Longitudinal speed of sound, formation energy, Poisson's ratio and Young's modulus of crystals that contain zinc

For 8 crystals that contain zinc we have calculated the longitudinal speed of sound, formation energy, Poisson's ratio and Young's modulus with r2SCAN+D3(BJ)-ATM, and the runs were done in the unnamed code. The results are tabulated below.

| crystal | longitudinal speed of sound (km/s) | formation energy (eV/atom) | Poisson's ratio | Young's modulus (GPa) |
|---|---|---|---|---|
| Zn2SeS (P-4m2) | 4.94 | -0.924 | 0.306 | 86 |
| Zn2SnO4 (spinel) | 6.19 | -1.644 | 0.362 | 147 |
| MgZn3Cd2O6 (P31m) | 5.47 | -1.671 | 0.389 | 87 |
| MgZn3Sn2O8 (R-3m) | 6.40 | -1.863 | 0.349 | 156 |
| Mg2Zn3CdO6 (P31m) | 6.08 | -1.979 | 0.367 | 108 |
| MgZnSnO4 (Imma) | 6.65 | -2.081 | 0.335 | 167 |
| Mg3ZnSn2O8 (R-3m) | 6.93 | -2.298 | 0.320 | 178 |
| MgZnAl4O8 (F-43m) | 9.28 | -3.107 | 0.279 | 279 |

Where the formation energy is higher, the Young's modulus is mostly lower, though not in every case. Compare Zn2SnO4 and MgZn3Cd2O6. Although Zn2SnO4 has the higher formation energy (-1.644 eV/atom, with -1.671 eV/atom for MgZn3Cd2O6), its Young's modulus is higher, at 147 GPa against 87 GPa.